VASP calculations with rev-vdW-DF2 gave the densities of the 8 crystals of space group P3m1 that contain sulfur set out in the table. The column of mean atomic mass comes from the chemical formula, not from the calculations.

| crystal | mean atomic mass (u) | density (g/cm³) |
|---|---|---|
| ZrVMoS6 | 47.8 | 4.2 |
| VSn3SeS7 | 59.2 | 4.4 |
| PbSnS2 | 97.5 | 5.1 |
| ScGeBi3S7 | 80.7 | 5.6 |
| HfSn2Se3S3 | 83.2 | 5.7 |
| W2Sn3Se5S5 | 85.3 | 6.3 |
| Mo4Te6SeS | 105.0 | 7.4 |
| Re4Te2SeS5 | 103.3 | 8.8 |

Of the crystals listed, Re4Te2SeS5 has the highest density, at 8.8 g/cm³, whilst ZrVMoS6 has the lowest, at 4.2 g/cm³. Mean atomic mass and density broadly go together here: a higher mean atomic mass usually comes with a higher density.

Compare PbSnS2 and HfSn2Se3S3. Although PbSnS2 has the higher mean atomic mass (97.5 u, with 83.2 u for HfSn2Se3S3), its density is lower, at 5.1 g/cm³ against 5.7 g/cm³. The atoms of PbSnS2 are heavier than those of HfSn2Se3S3 but occupy 31.6 Å³ each against 24.1 Å³. The extra room is what makes PbSnS2 the less dense crystal.